Computed minimum direct gaps for crystals of space group Pbam that contain oxygen

I calculated the minimum direct gaps of 8 crystals of space group Pbam that contain oxygen with HSE06@PBE, running GPAW 26.7.0, and set out the values in the table below. I did not relax the structures with the method used for the properties but beforehand, with PBEsol. Note that only the mean atomic mass is not calculated here: it is determined by the formula.

| crystal | minimum direct gap (eV) | mean atomic mass (u) |
|---|---|---|
| Cd2SnO4 | 2.03 | 58.22 |
| Cd2SiO4 | 2.62 | 45.27 |
| Al4Bi2O9 | 3.99 | 44.66 |
| Zn2SiO4 | 4.24 | 31.83 |
| Ca2SnO4 | 4.54 | 37.55 |
| Mg2SnO4 | 4.66 | 33.05 |
| Ta2O5 | 4.82 | 63.13 |
| BaTa2O6 | 5.31 | 66.14 |

The minimum direct gap ranges from 2.03 eV for Cd2SnO4 to 5.31 eV for BaTa2O6. The minimum direct gap gives little indication of the mean atomic mass here. The two do not appear to be related in any clear way.